**Calculated mean nearest-neighbour distance and maximum zone-centre phonon frequency without LO shift of crystals that contain sodium**

Using PET-OMat-S as implemented in UPET 0.3.1, the mean nearest-neighbour distance and maximum zone-centre phonon frequency without LO shift of 17 crystals that contain sodium were calculated. The results are shown below.

```
crystal               mean nearest-neighbour distance (Å)  max. phonon at Γ, no LO shift (cm⁻¹)
Na4Cr4As3P (Pmm2)                                   2.639                                 348.0
Na2Cd2TeC (Pmm2)                                    2.575                                 572.2
Na2CoSnO4 (C2/m)                                    2.187                                 537.2
Na4PdPtC4 (P-3m1)                                   1.973                                1834.4
NaScInHg (P4/nmm)                                   3.078                                 203.4
Na2VF6 (C2/m)                                       1.957                                 588.3
NaLiNi2O4 (C2/m)                                    1.991                                 592.0
Na4NiPdAs4 (C2/m)                                   2.676                                 314.8
KNaSn7 (P3m1)                                       3.193                                 127.3
NaAg2PS4 (I-42m)                                    2.294                                 490.2
Na3Li2Cl5 (C2/m)                                    2.680                                 265.0
BaNa2IN (P4/mmm)                                    2.767                                 259.4
NaAgSe (Pnma)                                       2.839                                 173.7
NaInPI (R3m)                                        2.860                                 261.8
NaSbSeS (R3m)                                       2.855                                 221.8
CsNaCd8Bi6 (Pmmm)                                   3.139                                 114.2
NaLiMg2Pd2H6 (P-3m1)                                1.869                                1874.2
```

Where the mean nearest-neighbour distance is larger, the maximum zone-centre phonon frequency without LO shift is mostly lower. Not every pair follows the pattern. For NaInPI and NaAgSe, the mean nearest-neighbour distances are 2.860 Å and 2.839 Å, so NaInPI has the larger mean nearest-neighbour distance, yet the maximum zone-centre phonon frequencies without LO shift are 261.8 cm⁻¹ and 173.7 cm⁻¹, and the maximum zone-centre phonon frequency without LO shift of NaInPI is the higher one. A similar mean nearest-neighbour distance does not mean a similar maximum zone-centre phonon frequency without LO shift here: Na4PdPtC4 and NaLiNi2O4 have mean nearest-neighbour distances of 1.973 Å and 1.991 Å, but maximum zone-centre phonon frequencies without LO shift of 1834.4 cm⁻¹ and 592.0 cm⁻¹. At 3.193 Å, the mean nearest-neighbour distance of KNaSn7 is the largest listed here. The smallest value, 1.869 Å, is that of NaLiMg2Pd2H6.